**Results for films that contain magnesium: band gap, electron affinity and ionisation energy**

The table below gives the band gap, electron affinity and ionisation energy of 13 films that contain magnesium, all calculated with HSE06@PBE in GPAW. The crystal structures themselves come from an earlier relaxation with LDA.

| crystal | crystal structure | film | band gap (eV) | electron affinity (eV) | ionisation energy (eV) |
|---|---|---|---|---|---|
| MgZnSe2(11-20) | R3m | 6.1 Å | 3.320 | 3.1 | 6.43 |
| MgCdS2(11-20) | P3m1 | 6.0 Å | 3.654 | 3.2 | 6.85 |
| MgSn2Br6(10-10) | P-31m | 18.2 Å | 2.642 | 3.6 | 6.19 |
| Mg2SeS(11-20) | R3m | 10.1 Å | 3.937 | 2.9 | 6.83 |
| MgO(110) | – | 8 Å, Mg at the surface | 4.490 | 2.3 | 6.78 |
| MgSnO3(11-20) | R-3 | 10.5 Å | 3.080 | 5.0 | 8.09 |
| MgZnF4(100) | Cmmm | 12.9 Å | 7.078 | 3.8 | 10.88 |
| MgHgSe2(11-20) | P3m1 | 6.4 Å | 2.557 | 3.7 | 6.27 |
| Mg2ZnO3(10-10) | P-3m1 | 5.1 Å | 3.707 | 3.5 | 7.18 |
| MgZnO2(11-20) | R-3m | 7.4 Å | 2.696 | 3.3 | 6.03 |
| MgGeO3(11-20) | R-3 | 7.4 Å | 4.536 | 3.9 | 8.39 |
| MgZn3O4(11-20) | P3m1 | 4.8 Å | 3.695 | 3.5 | 7.22 |
| MgCdTe2(11-20) | P3m1 | 9.1 Å | 2.896 | 3.2 | 6.06 |

The band gap ranges from 2.557 eV for MgHgSe2(11-20) up to 7.078 eV for MgZnF4(100). Broadly, the larger the band gap, the higher the ionisation energy, though the rule is not strict. Take MgO(110) and MgSnO3(11-20), which do not fit: the band gap of MgO(110) is larger (4.490 eV, against 3.080 eV for MgSnO3(11-20)), whilst its ionisation energy is lower (6.78 eV, against 8.09 eV).